Here we have 6 crystals with the wurtzite structure, and the table gives their effective electron mass, effective hole mass, mean nearest-neighbour distance and lattice parameter c as we calculate them with AM05 in Quantum ESPRESSO.

```
crystal	electron mass (mₑ)	hole mass (mₑ)	mean nearest-neighbour distance (Å)	c (Å)
InP	0.056	0.2	2.54	6.80
CdS	0.126	0.3	2.53	6.74
AlP	0.321	0.4	2.37	6.34
GaP	0.178	0.3	2.35	6.32
ZnS	0.176	0.4	2.32	6.21
BP	0.342	0.4	1.95	5.27
```

If we sort the crystals by mean nearest-neighbour distance, we get exactly the same order as when we sort them by lattice parameter c, with no exception. If we scan the lattice parameter c column, InP comes out on top and BP ends up at the bottom.